The table below lists the band gap and ionisation energy of 13 films with (100) faces. All values were calculated with PBE in VASP. The crystal structures used here had been relaxed beforehand with LDA.

| crystal | crystal structure | film | band gap (eV) | ionisation energy (eV) |
|---|---|---|---|---|
| BaZrGe2(100) | Pmn2_1 | 3.9 Å | 0.2 | 2.7 |
| Ge(100) | I4/mmm | 10.3 Å, H-capped | 0.7 | 4.5 |
| Li2Bi2Se3S(100) | Imm2 | 14.0 Å | 0.8 | 4.8 |
| ZnHg4Te5(100) | Imm2 | 9.0 Å | 0.9 | 4.8 |
| Ga3AsP2(100) | I-4m2 | 5.8 Å | 0.2 | 5.1 |
| Ga2S3(100) | Imm2 | 12.6 Å | 2.0 | 6.0 |
| Cs2TiIBrCl4(100) | I4mm | 14.8 Å | 1.3 | 6.1 |
| AlGaO3(100) | C2/m | 11.5 Å | 3.3 | 6.7 |
| Ga2O3(100) | – | 12 Å, Ga at the surface | 2.5 | 6.9 |
| RbGaBrF3(100) | – | 7 Å, Br at the surface | 4.3 | 7.0 |
| Li2LuCl5(100) | I4/m | 12.1 Å | 3.4 | 7.2 |
| RbGaHF3(100) | – | 7 Å, H at the surface | 6.0 | 7.3 |
| RbGaClF3(100) | – | 7 Å, Cl at the surface | 5.2 | 8.0 |

Crystals with a larger band gap tended to have a higher ionisation energy as well. This did not hold for Ge(100) and Ga3AsP2(100). The band gap of Ge(100) was larger, 0.7 eV against 0.2 eV, yet its ionisation energy was lower, 4.5 eV against 5.1 eV. For the 3 crystals that contain fluorine, the mean band gap came to 5.2 eV, compared with 1.5 eV for all the others.